**Mean nearest-neighbour distance and band gap of crystals of space group P6/mmm that contain oxygen, calculated values**

Using VASP with PBEsol, the mean nearest-neighbour distance and band gap were calculated for 11 crystals of space group P6/mmm that contain oxygen, and the results are collected below. Mean atomic mass is included as a quantity fixed by the formula, independent of the calculations.

```
crystal   mean atomic mass (u)  mean nearest-neighbour distance (Å)  band gap (eV)
Sc2O3                       28                                 2.11            1.3
CsW3O9                      64                                 2.02            0.0
KAs4IO6                     47                                 2.08            2.4
La2O3                       65                                 2.44            1.4
Y2O3                        45                                 2.27            1.8
Pr2O3                       66                                 2.35            0.0
MoSeO6                      34                                 1.85            0.0
MoO3                        36                                 1.90            0.0
KAs4ClO6                    39                                 2.07            3.3
Gd2O3                       72                                 2.32            1.5
WS2O                        66                                 2.12            0.0
```

Of all entries, the mean nearest-neighbour distance is largest for La2O3, at 2.44 Å, and smallest for MoSeO6, at 1.85 Å. Mean nearest-neighbour distance and mean atomic mass broadly go together in this set, with a larger mean nearest-neighbour distance usually matched by a higher mean atomic mass. Sc2O3 and CsW3O9 run against this tendency. The mean nearest-neighbour distance of Sc2O3 is larger (2.11 Å against 2.02 Å), yet its mean atomic mass is lower (28 u against 64 u). The mean nearest-neighbour distance increases monotonically along the series Sc2O3 2.11 Å, Y2O3 2.27 Å, La2O3 2.44 Å, in which only one element changes down its group. With mean nearest-neighbour distance values of 2.11 Å and 2.12 Å, Sc2O3 and WS2O are close in this respect. Their mean atomic mass, however, is 28 u and 66 u respectively.